The shortest interatomic distances shown here were obtained from PBE+D3(BJ) calculations in the unnamed plane-wave code for 9 crystals of two elements. The mean atomic mass in the table was not a result of the calculations but followed directly from the formula of each crystal.

| crystal | structure | shortest distance (Å) | mean atomic mass (u) |
|---|---|---|---|
| ZnF2 | CdCl2 type | 2.074 | 34.46 |
| TaO2 | CdI2 type | 2.078 | 70.98 |
| SiTe2 | CdI2 type | 2.711 | 94.43 |
| CrCl2 | CdCl2 type | 2.489 | 40.97 |
| SnS | Cmcm | 2.599 | 75.38 |
| V2Se3 | tetradymite | 2.455 | 67.76 |
| HfS3 | P2_1/m | 2.096 | 68.67 |
| Tl2S | P-3m1 | 3.024 | 146.94 |
| HfH2 | CdI2 type | 2.021 | 60.17 |

The shortest interatomic distance ranged from 2.021 Å for HfH2 to 3.024 Å for Tl2S. When the crystals were compared, those with a higher mean atomic mass mostly also had a larger shortest interatomic distance. An exception to this was TaO2: its mean atomic mass (70.98 u) was higher than that of CrCl2 (40.97 u), but its shortest interatomic distance (2.078 Å) was smaller than that of CrCl2 (2.489 Å).